The table below lists the elastic constant C13 and density of 10 crystals that contain tungsten, all calculated with PET-MAD-S 1.6 in UPET.

| crystal | structure | C13 (GPa) | density (g/cm³) |
|---|---|---|---|
| W2MoN3 | P-6m2 | 222 | 13.838 |
| ZrW2C3 | P-3m1 | 203 | 12.302 |
| RuWC2 | P3m1 | 241 | 10.452 |
| TaWMoP3 | P3m1 | 151 | 10.298 |
| Al3W2 | I4/mmm | 117 | 9.790 |
| TiWSiC | R3m | 157 | 8.759 |
| VWO4 | I-4m2 | 43 | 8.014 |
| CaWSe4 | I4_1/a | 28 | 5.439 |
| TiAl6W | P4/mmm | 41 | 5.406 |
| K2ZrWS6 | P4/mmm | 31 | 3.888 |

The elastic constant C13 and the density are broadly linked, in that crystals with a higher elastic constant C13 mostly show a higher density. Compare RuWC2 and W2MoN3: the elastic constant C13 is higher for RuWC2 (241 GPa, against 222 GPa), while the density is lower (10.452 g/cm³, against 13.838 g/cm³).